We report the longitudinal speed of sound, Young's modulus, density and transverse speed of sound of 13 crystals that contain cadmium, calculated at the PBE level with VASP 6.6.1.

| crystal | longitudinal speed of sound (km/s) | Young's modulus (GPa) | density (g/cm³) | transverse speed of sound (km/s) |
|---|---|---|---|---|
| MgCdO2 (P4/mmm) | 6.194 | 168.7 | 5.8 | 3.3 |
| Cd2SnO4 (Pbam) | 5.109 | 116.7 | 7.3 | 2.4 |
| Mg2ZnCdO4 (Amm2) | 5.769 | 80.8 | 4.3 | 2.6 |
| BaCd2As2 (P-3m1) | 3.638 | 65.5 | 6.0 | 2.1 |
| CdZnS2 (I-42d) | 4.612 | 63.8 | 4.4 | 2.3 |
| Cd3Pd (Cu3Au type) | 3.433 | 63.8 | 9.5 | 1.6 |
| ZnCdSe2 (I-42d) | 3.847 | 53.6 | 5.3 | 2.0 |
| YCdPd (half-Heusler) | 3.694 | 50.8 | 6.9 | 1.6 |
| ZnCd3Te2Se2 (Fmm2) | 3.416 | 42.8 | 5.4 | 1.7 |
| ZnCd2Te3 (P3m1) | 3.241 | 40.3 | 5.5 | 1.7 |
| Cd2HgTe3 (Imm2) | 2.902 | 34.1 | 6.1 | 1.4 |
| ScInCdSe4 (P222) | 3.008 | 29.4 | 4.6 | 1.6 |
| Cs2CdCl2F2 (I4/mmm) | 2.853 | 20.5 | 3.8 | 1.4 |

On average, transverse speed of sound is 2.8 km/s for the 3 crystals that contain oxygen and 1.7 km/s for the rest. The data show a tendency for longitudinal speed of sound to be higher where transverse speed of sound is higher. Compared with YCdPd, ZnCd3Te2Se2 has a higher transverse speed of sound (1.7 km/s versus 1.6 km/s) and yet a lower longitudinal speed of sound (3.416 km/s versus 3.694 km/s).